### Electron affinity, ionisation energy and band gap of films that contain indium from calculation

The electron affinity, ionisation energy and band gap in this table belong to 6 films that contain indium and result from calculations with PBE+D3 in CP2K. All calculations use geometries relaxed beforehand with PBEsol.

```
crystal          crystal structure                     film  electron affinity (eV)  ionisation energy (eV)  band gap (eV)
InAlN2(11-20)                 P3m1                    6.6 Å                     4.2                     5.5          1.225
In3Sb2As(10-10)                  –  12 Å, As at the surface                     4.1                     4.7          0.560
In3Sb2P(10-10)                   –   12 Å, P at the surface                     4.5                     4.9          0.421
InSb(10-10)                      –  12 Å, Sb at the surface                     3.9                     4.5          0.628
InAs(110)              zinc blende                   15.1 Å                     4.3                     4.8          0.489
In3BiSb2(10-10)                  –  12 Å, Bi at the surface                     3.6                     4.1          0.442
```

Sort the table by ionisation energy, and the electron affinity mostly increases along with it. InAlN2(11-20) and In3Sb2P(10-10) go against the tendency. The ionisation energy of InAlN2(11-20) is higher (5.5 eV, compared with 4.9 eV), and still its electron affinity is smaller: 4.2 eV compared with 4.5 eV. In3Sb2P(10-10) has the largest electron affinity in the table, 4.5 eV, and In3BiSb2(10-10) has the smallest, 3.6 eV.